Calculated density, mean nearest-neighbour distance and shear modulus of 11 crystals of space group P3m1 that contain carbon. Method MACE-MPA-0, program MACE. Mean atomic mass comes from the formula alone.

```
crystal       mean atomic mass (u)  density (g/cm³)  mean nearest-neighbour distance (Å)  shear modulus (GPa)
HfVAlC                       67.11              7.7                                 2.29                   87
HfV2SiC2                     55.41              7.6                                 2.19                   79
NbV2BC2                      38.27              6.3                                 2.12                  168
NbGeC2                       47.39              6.0                                 2.02                   47
Ti5NbC3N3                    34.19              5.7                                 2.14                  185
In2CS                        68.43              5.4                                 2.28                   18
TiVC                         36.94              5.1                                 2.06                   71
Si5PbC6                      34.97              4.9                                 1.93                  118
Cs2Rb2CuIrC4                 74.06              4.5                                 2.20                   14
Si4SnC5                      29.11              4.2                                 1.92                  126
Si12Sn3C                     44.07              3.4                                 2.28                   34
```

Of all entries, Ti5NbC3N3 has the highest shear modulus and Cs2Rb2CuIrC4 the lowest shear modulus, with 185 GPa and 14 GPa. On the whole, the higher the shear modulus, the lower the mean atomic mass. For HfVAlC the shear modulus is higher than for Si12Sn3C (87 GPa, 34 GPa), but the mean atomic mass is higher (67.11 u, 44.07 u). The tendency also fails for NbV2BC2 and Si5PbC6: with a higher shear modulus than Si5PbC6 (168 GPa against 118 GPa), NbV2BC2 still has a higher mean atomic mass (38.27 u against 34.97 u). 3 crystals contain niobium. Their mean shear modulus is 133 GPa, that of the others 68 GPa.